## Outward shift of the neighbours, maximum gap near the Fermi level and maximum shift of a host atom for a set of silicon vacancies

The table below lists the outward shift of the neighbours, maximum gap near the Fermi level and maximum shift of a host atom of 9 silicon vacancies, all calculated at the GFN1-xTB level with tblite.

```
crystal	crystal structure	defect	mean outward shift of neighbours (Å)	max. gap near the Fermi level (eV)	max. shift of a host atom (Å)
Si5Ge6Sn	Cm	Si vacancy (site 2 of 5), cell of 35 atoms	-0.09	0.29	0.137
Si7Ge8Sn	Cm	Si vacancy (site 5 of 7), cell of 31 atoms	-0.12	0.26	0.174
Si4SnC5	R3m	Si vacancy (site 4 of 4), cell of 39 atoms	0.30	1.17	0.332
Si4GeC5	R3m	Si vacancy (site 3 of 4), cell of 39 atoms	0.28	1.78	0.335
TiSi4C5	R3m	Si vacancy (site 1 of 4), cell of 39 atoms	0.34	0.35	0.415
Si2GeN4	Imma	Si vacancy (4-fold site), cell of 27 atoms	0.36	1.93	0.583
Si5SnC6	Cm	Si vacancy (site 1 of 5), cell of 35 atoms	-0.07	0.62	0.653
Si7SnC8	Cm	Si vacancy (site 3 of 7), cell of 31 atoms	0.43	1.85	0.713
Si5PbC6	Cm	Si vacancy (site 4 of 5), cell of 23 atoms	0.22	0.73	1.031
```

Taken as a whole, the table shows the maximum gap near the Fermi level increasing with the outward shift of the neighbours, albeit not in every case. Compare the Si vacancy in TiSi4C5 with the Si vacancy in Si4GeC5. With 0.34 Å against 0.28 Å, the Si vacancy in TiSi4C5 has a larger outward shift of the neighbours, yet its maximum gap near the Fermi level of 0.35 eV is smaller than the 1.78 eV of the Si vacancy in Si4GeC5. Of the crystals in the table, the Si vacancy in Si7SnC8 has the largest outward shift of the neighbours, at 0.43 Å, and the Si vacancy in Si7Ge8Sn the smallest, at -0.12 Å.